## Calculated outward shift of the neighbours, maximum atomic spin moment and maximum shift of a host atom across point defects in crystals that contain hafnium

Below are calculated outward shift of the neighbours, maximum atomic spin moment and maximum shift of a host atom for 10 point defects in crystals that contain hafnium. The calculations used PBE and ran in the unnamed code.

| crystal | crystal structure | defect | mean outward shift of neighbours (Å) | max. spin moment of an atom (μB) | max. shift of a host atom (Å) |
|---|---|---|---|---|---|
| Hf2SiSnO8 | I-4m2 | Si vacancy, cell of 47 atoms | 0.37 | 0.672 | 0.47 |
| Hf2FeCuO6 | R3 | Hf-on-Cu antisite, cell of 40 atoms | −0.16 | 3.529 | 0.26 |
| BaSrHf2O6 | Cmmm | Hf vacancy, cell of 29 atoms | 0.13 | 0.517 | 0.53 |
| HfO2 | Pca2_1 | Hf vacancy, cell of 23 atoms | 0.26 | 0.720 | 0.82 |
| HfNiO3 | R-3 | Hf vacancy, cell of 39 atoms | 0.19 | 1.576 | 0.32 |
| Hf5GeN8 | I-4 | N vacancy (next to 1 Ge and 2 Hf), cell of 27 atoms | −0.09 | 0.069 | 0.23 |
| HfTiCrN3 | Imm2 | Hf vacancy, cell of 29 atoms | 0.06 | 2.172 | 0.24 |
| Zr2HfSiO8 | Cmmm | Hf vacancy, cell of 47 atoms | 0.17 | 0.367 | 0.31 |
| HfFe2 | cubic Laves | Fe-on-Hf antisite, cell of 24 atoms | −0.03 | 2.847 | 0.12 |
| HfSnO4 | Cmmm | Hf vacancy, cell of 23 atoms | 0.16 | 0.645 | 0.18 |

The Hf-on-Cu antisite in Hf2FeCuO6 has the largest maximum atomic spin moment in the table, at 3.529 μB. The N vacancy in Hf5GeN8 has the smallest, at 0.069 μB. The maximum atomic spin moment and the outward shift of the neighbours vary here without a clear connection.